**Crystals of space group Pmmn that contain copper: calculated lattice parameter c and density of states near the Fermi level**

For each of 6 crystals of space group Pmmn that contain copper, the workflow calculated the lattice parameter c and density of states near the Fermi level with PBEsol, using Quantum ESPRESSO. The results are collected in the following table.

\begin{tabular}{lrr}
\hline
crystal & c (Å) & DOS within 0.2 eV of the Fermi level (states/eV per atom) \\
\hline
CuPt & 5.29 & 0.8 \\
AlCu & 5.08 & 0.2 \\
CoCu & 5.01 & 0.9 \\
Cu3Sn & 4.77 & 0.3 \\
Cu3Ge & 4.52 & 0.3 \\
AlCu3 & 4.46 & 0.3 \\
\hline
\end{tabular}

The values for density of states near the Fermi level and lattice parameter c appear unrelated in this table. The largest lattice parameter c in this set belongs to CuPt (5.29 Å), and the smallest lattice parameter c belongs to AlCu3 (4.46 Å).